# Reading a table of crystals that contain cadmium: mean nearest-neighbour distance and Debye temperature

Here 10 crystals that contain cadmium are set out with their mean nearest-neighbour distance and Debye temperature. None of these figures is measured: each was computed with HSE06 in VASP. Calculations of this kind do not show whether all of these crystals can be made, and some of them exist only on paper.

```
crystal       structure  mean nearest-neighbour distance (Å)  elastic Debye temperature (K)
Cd4TeSeS2           I-4                               2.6060                         196.84
Cd2SeS             P3m1                               2.5795                         203.50
CdS            wurtzite                               2.5496                         226.86
Cd2Si2Sb3As          C2                               2.5310                         254.13
CdSiSbAs     I2_12_12_1                               2.5109                         267.54
InCdPS              R3m                               2.5365                         272.50
Cd2Si2SbAs3          C2                               2.4599                         286.18
CdSiAs2           I-42d                               2.4337                         307.52
Ga2CdSiAs4        I-42m                               2.4215                         329.83
Cd2SiGeP4           I-4                               2.3411                         370.87
```

At one end of the range of Debye temperatures stands Cd2SiGeP4, with 370.87 K. At the other end is Cd4TeSeS2, with 196.84 K. The Debye temperature and the mean nearest-neighbour distance broadly move in opposite directions: the crystals with a higher Debye temperature are, for the most part, those with a smaller mean nearest-neighbour distance.

Compare InCdPS with Cd2Si2Sb3As: InCdPS has the higher Debye temperature, 272.50 K as against 254.13 K, and yet its mean nearest-neighbour distance (2.5365 Å) is larger than that of Cd2Si2Sb3As (2.5310 Å). Averaged over the 4 crystals that contain sulfur, the Debye temperature comes to 224.93 K, compared with 302.68 K for the rest.